## Surface energy and mean nearest-neighbour distance for a set of films that contain nitrogen

Listed below are the surface energy and mean nearest-neighbour distance of 10 films that contain nitrogen, as calculated with PET-MAD-S 1.6 in UPET 0.3.1.

| crystal | crystal structure | film | surface energy (J/m²) | mean nearest-neighbour distance (Å) |
|---|---|---|---|---|
| GaInAsN(11-20) | P3m1 | 3.8 Å | 0.49 | 2.025 |
| BaN2(010) | C2/c | 4.4 Å | 0.72 | 1.704 |
| GaAlN2(110) | P4/mmm | 4.1 Å | 1.27 | 2.020 |
| TiN(001) | rock salt | 10.6 Å | 1.32 | 2.068 |
| HfN(001) | rock salt | 6.8 Å | 1.45 | 2.208 |
| Zr2HfCN2(010) | Imm2 | 9.2 Å | 1.58 | 2.223 |
| Nb2RuWN3(100) | Imm2 | 8.4 Å | 1.73 | 2.074 |
| Zr3N2(0001) | R-3c | 10.4 Å | 2.57 | 2.173 |
| Hf2CN(10-10) | P-3m1 | 8.2 Å | 2.85 | 2.233 |
| Ta3CN2(010) | Amm2 | 18.4 Å | 3.10 | 2.070 |

A higher surface energy usually goes with a larger mean nearest-neighbour distance in this table, with some exceptions. For Ta3CN2(010) and Zr2HfCN2(010) the tendency is reversed: surface energy 3.10 J/m² against 1.58 J/m², mean nearest-neighbour distance 2.070 Å against 2.223 Å, so Ta3CN2(010) has the higher surface energy but the smaller mean nearest-neighbour distance. At the top end of the mean nearest-neighbour distance range stands Hf2CN(10-10) with 2.233 Å. The bottom end is BaN2(010) with 1.704 Å.